# Point defects in crystals that contain phosphorus and their distance to the site's neighbours and change in volume per atom

The table lists the distance to the site's neighbours and change in volume per atom of 10 point defects in crystals that contain phosphorus. All values were calculated with PBEsol in GPAW 26.7.0.

| crystal | crystal structure | defect | mean distance to neighbours (Å) | change in volume (%) |
|---|---|---|---|---|
| Al2In2Sb3P | P3m1 | 25% Cd | 2.7653 | 1.155 |
| Al2AsP | Cm | 25% Te, −3.6% biaxial strain in the (11-20) plane | 2.6375 | 2.539 |
| Al2PN | P3m1 | 25% Si | 2.3513 | −0.046 |
| YCuAsP | P4/nmm | 25% Pb | 2.9238 | 3.776 |
| In2AsP | P-4m2 | 6.25% Cd | 2.5663 | −0.319 |
| In3As2P | Imm2 | 16.7% Ge | 2.4802 | −1.434 |
| TaNbP2 | Pc | 6.25% Si | 2.5559 | 0.312 |
| In4As3P | Amm2 | 16.7% Sn | 2.7180 | 2.722 |
| HfRuP | P-62m | S-doped, cell of 27 atoms | 2.6044 | −0.183 |
| Li3P | P6_3/mmc | 25% Ge, +2% biaxial strain in the (0001) plane | 2.7373 | 2.333 |

Of all entries, YCuAsP with 25% Pb has the largest change in volume per atom: 3.776 %. At the other end is In3As2P with 16.7% Ge, with −1.434 %. The change in volume per atom and the distance to the site's neighbours tend to rise together. A larger change in volume per atom usually comes with a larger distance to the site's neighbours. Compare Al2AsP with 25% Te and Al2In2Sb3P with 25% Cd. The change in volume per atom of Al2AsP with 25% Te is larger: 2.539 % against 1.155 %. But its distance to the site's neighbours is smaller: 2.6375 Å against 2.7653 Å.